Calculation results for crystals that contain calcium, volume per atom and transverse speed of sound

Calculations with PET-OMat-S in UPET 0.3.1 gave the volume per atom and transverse speed of sound of 14 crystals that contain calcium. These values are collected in the table.

| crystal | volume per atom (Å³) | transverse speed of sound (km/s) |
|---|---|---|
| Ca2I3Br (C2/m) | 40.692 | 1.49 |
| Sr3Ca5In2Bi2 (Fmm2) | 36.869 | 1.71 |
| CaMgAsBr (Pmm2) | 33.360 | 1.55 |
| BaCaLi2Bi2 (P-3m1) | 29.872 | 2.02 |
| Ca2PBr (R-3m) | 27.536 | 2.68 |
| Ca6BiSbN2 (Fm-3m) | 23.471 | 3.36 |
| CaGa2 (cubic Laves) | 21.265 | 2.81 |
| Sr2CaMgCu4As4 (C2/m) | 20.577 | 2.59 |
| CaZrAl8 (C2/m) | 19.284 | 3.23 |
| CaZrC4 (C2/m) | 13.088 | 3.43 |
| SrCaTaAlO6 (F-43m) | 11.882 | 4.07 |
| CaTiO3 (cubic perovskite) | 11.756 | 5.13 |
| CaMg3H8 (Immm) | 11.506 | 3.75 |
| Ca2TiCrO6 (P4/mmm) | 11.416 | 4.15 |

Crystals with a higher transverse speed of sound mostly have a smaller volume per atom. Ca6BiSbN2 is an exception. Its transverse speed of sound is higher than that of Sr2CaMgCu4As4, 3.36 km/s against 2.59 km/s. Yet its volume per atom is larger, 23.471 Å³ against 20.577 Å³. 3 crystals in the table contain oxygen. Their mean transverse speed of sound is 4.45 km/s. The others average 2.60 km/s.